**A table of change in volume per atom and distance to the site's neighbours for point defects in crystals that contain tellurium**

What we had here were 19 point defects in crystals that contain tellurium, and for each of them we calculated the change in volume per atom and distance to the site's neighbours with PBEsol, using the unnamed code.

| crystal | crystal structure | defect | change in volume (%) | mean distance to neighbours (Å) |
|---|---|---|---|---|
| HgTe | zinc blende | 12.5% I | 3.2 | 3.098 |
| CsGdCdTe3 | Cmcm | Bi-doped, cell of 36 atoms | −0.2 | 3.091 |
| Cd5Te2SeS2 | R3m | I-doped, cell of 30 atoms | 3.8 | 3.031 |
| GeSn4Te4Se | Cm | 25% Li | −6.4 | 2.915 |
| GaIn3Te4 | P-1 | Si-doped, cell of 32 atoms | −1.3 | 2.913 |
| TaTe4 | P4/mcc | V-doped, cell of 40 atoms | −0.7 | 2.796 |
| Cd2TeS | P3m1 | 25% Sb, +3% biaxial strain in the (0001) plane | 1.5 | 2.772 |
| ZnCd2Te3 | Imm2 | Ga-doped, cell of 30 atoms | 0.1 | 2.766 |
| MgCd3Te4 | R3m | Ga-doped, cell of 32 atoms | 0.0 | 2.764 |
| CdCu2GeTe4 | I-42m | 5% Bi | 0.4 | 2.688 |
| Cd3Hg3Te4Se2 | Cm | Al-doped, cell of 24 atoms | −0.4 | 2.659 |
| HgCdTe2 | Cm | Zn-doped, cell of 36 atoms | −1.1 | 2.656 |
| MgZn2Te3 | Cm | 16.7% Al | 0.1 | 2.649 |
| Zn3Cd3TeSe5 | P3m1 | Ga-doped, cell of 48 atoms | 0.7 | 2.563 |
| In3CuP2Te2 | P-4m2 | Si-doped, cell of 32 atoms | 0.2 | 2.544 |
| CdCu2SnTe2S2 | Fmm2 | 12.5% Ga | −0.3 | 2.504 |
| ZnCd2Hg3Te3S3 | Cm | P-doped, cell of 36 atoms | −0.4 | 2.296 |
| CuPb2TeO6 | I4/m | N-doped, cell of 50 atoms | 0.7 | 1.988 |
| Al2TeC | R3m | Ga-doped, cell of 64 atoms | 0.0 | 1.956 |

Looking down the change in volume per atom column, I-doped Cd5Te2SeS2 came out on top with 3.8 %, while GeSn4Te4Se with 25% Li was at the other end with −6.4 %. Between distance to the site's neighbours and change in volume per atom we found no clear relation in this table. For GeSn4Te4Se with 25% Li and Si-doped GaIn3Te4 the distance to the site's neighbours was practically the same (2.915 Å and 2.913 Å), while the change in volume per atom was not, with −6.4 % for GeSn4Te4Se with 25% Li and −1.3 % for Si-doped GaIn3Te4.